# Calculated formation energy, density and lattice parameter a of crystals of space group P4_2/mmc that contain bismuth

Below we give the formation energy, density and lattice parameter a for 6 crystals of space group P4_2/mmc that contain bismuth, as calculated with SevenNet-0 in SevenNet.

| crystal | formation energy (eV/atom) | density (g/cm³) | a (Å) |
|---|---|---|---|
| BaNaHfBiO6 | -2.2562 | 7.2 | 5.93 |
| KSrHfBiO6 | -2.2620 | 6.9 | 5.92 |
| GdPtBi | -0.8340 | 11.6 | 4.68 |
| YPtBi | -0.8416 | 10.4 | 4.64 |
| HoPtBi | -0.8436 | 12.2 | 4.63 |
| LuPtBi | -0.8306 | 12.7 | 4.59 |

The lattice parameter a and the density run in opposite directions: where the lattice parameter a is larger, the density is usually lower. BaNaHfBiO6 and KSrHfBiO6 illustrate a departure: the lattice parameter a is 5.93 Å for BaNaHfBiO6 and 5.92 Å for KSrHfBiO6, but the density of BaNaHfBiO6 (7.2 g/cm³) is higher than that of KSrHfBiO6 (6.9 g/cm³). The largest lattice parameter a belongs to BaNaHfBiO6 (5.93 Å) and the smallest lattice parameter a to LuPtBi (4.59 Å).